### Point defects in crystals that contain oxygen, calculated gap between filled and empty levels and maximum atomic spin moment

This page collects calculated gap between filled and empty levels and maximum atomic spin moment for 8 point defects in crystals that contain oxygen. The calculations were carried out in VASP 6.6.1 at the PBE level.

```
crystal    crystal structure                                      defect  gap between filled and empty levels (eV)  max. spin moment of an atom (μB)
AlGaCu2O4              P-3m1                Ga vacancy, cell of 31 atoms                                      0.00                             0.234
AlGa3O6                   R3  Ga vacancy (site 1 of 3), cell of 39 atoms                                      0.05                             0.408
InNi2SbO6                 R3                Sb vacancy, cell of 39 atoms                                      0.11                             1.495
SnSiO4                  P2_1                Si vacancy, cell of 23 atoms                                      0.91                             0.855
AlGa2InO6                 Cm  Ga vacancy (site 2 of 2), cell of 29 atoms                                      0.09                             0.635
LaYO3                     Cm            H interstitial, cell of 31 atoms                                      0.24                             0.077
AlInCu2O4               R-3m                  Hg-doped, cell of 32 atoms                                      0.00                             0.088
LiVNiO4                 Cmcm                  Pb-doped, cell of 28 atoms                                      0.00                             1.447
```

The 4 crystals that contain aluminium have a mean gap between filled and empty levels of 0.04 eV, the others one of 0.32 eV. In this table, maximum atomic spin moment and gap between filled and empty levels do not appear to be related in any clear way.